Crystals that contain bismuth: band gaps

The table lists the band gaps of 8 crystals that contain bismuth, calculated with HSE06 in VASP. A relaxation with LDA provides the crystal structures used here. The mean atomic mass does not come from the calculations. It follows from the formula.

| crystal | mean atomic mass (u) | band gap (eV) |
|---|---|---|
| BiSeI (Pnma) | 138 | 2.124 |
| LaAl2BiO6 (R32) | 50 | 3.878 |
| Sc2AlBiO6 (R3) | 42 | 4.004 |
| ReBiO4 (Cmcm) | 77 | 0.000 |
| GaBi (zinc blende) | 139 | 0.000 |
| TiPbBi2O6 (R3) | 77 | 2.902 |
| Cs2NaBiF6 (Fm-3m) | 61 | 6.439 |
| Li2AgBi (Heusler) | 83 | 0.000 |

Crystals with a larger band gap mostly have a lower mean atomic mass. BiSeI and ReBiO4 go against this tendency: BiSeI has the larger band gap (2.124 eV against 0.000 eV), yet its mean atomic mass is higher (138 u against 77 u).

We cannot tell from such calculations whether each of these crystals can be made, and some exist only on paper.